**Crystals of space group P4mm that contain nitrogen: lattice parameter a and formation energy**

The table below holds calculated values of lattice parameter a and formation energy for 9 crystals of space group P4mm that contain nitrogen. All of them come from r2SCAN runs in VASP.

| crystal | a (Å) | formation energy (eV/atom) |
|---|---|---|
| Y2ScInN4 | 3.379 | -1.5074 |
| SrTaNO2 | 3.980 | -2.6641 |
| CaNbNO2 | 3.823 | -2.5379 |
| BaTaNO2 | 4.062 | -2.6469 |
| Y3AlIn2N6 | 3.386 | -1.1101 |
| CaTaNO2 | 3.853 | -2.6105 |
| Nb2CrMoN2 | 3.047 | -0.8806 |
| HfTaNb2N4 | 3.101 | -1.3487 |
| Sc2AlInN4 | 3.172 | -1.3347 |

The lattice parameter a peaks at 4.062 Å for BaTaNO2 and bottoms out at 3.047 Å for Nb2CrMoN2. The table shows a tendency for the lattice parameter a to decrease as the formation energy increases. Compare Y3AlIn2N6 with HfTaNb2N4: Y3AlIn2N6 has the higher formation energy (-1.1101 eV/atom versus -1.3487 eV/atom) but the larger lattice parameter a (3.386 Å versus 3.101 Å). We split the table: the 4 crystals that contain oxygen average 3.929 Å in lattice parameter a, the others 3.217 Å.